Using MACE-MPA-0+D3(BJ) calculations run in MACE, the mean nearest-neighbour distance and formation energy were determined for 9 crystals of space group P6_3/mmc that contain oxygen. The results are shown below. Of the quantities in the table, the mean atomic mass is the one that follows from the formula rather than from a calculation.

| crystal | mean nearest-neighbour distance (Å) | formation energy (eV/atom) | mean atomic mass (u) |
|---|---|---|---|
| Ag2CO3 | 1.710 | -0.793 | 46.0 |
| InCuO2 | 1.935 | -1.270 | 52.6 |
| YAlO3 | 1.936 | -3.461 | 32.8 |
| SiO2 | 1.611 | -2.962 | 20.0 |
| YAuO2 | 2.092 | -2.362 | 79.5 |
| GaInO3 | 2.004 | -1.960 | 46.5 |
| ScHO2 | 1.437 | -2.788 | 19.5 |
| ScGaO3 | 1.978 | -2.921 | 32.5 |
| Na2CO3 | 1.697 | -1.927 | 17.7 |

At 2.092 Å, the mean nearest-neighbour distance of YAuO2 is largest among these crystals, and at 1.437 Å, that of ScHO2 is smallest. The mean atomic mass and the mean nearest-neighbour distance broadly rise together. Where the mean atomic mass is higher, the mean nearest-neighbour distance is usually larger too. A counterexample is provided by Ag2CO3, whose mean atomic mass of 46.0 u is higher than the 32.5 u of ScGaO3, while its mean nearest-neighbour distance of 1.710 Å is smaller than that of ScGaO3, which is 1.978 Å.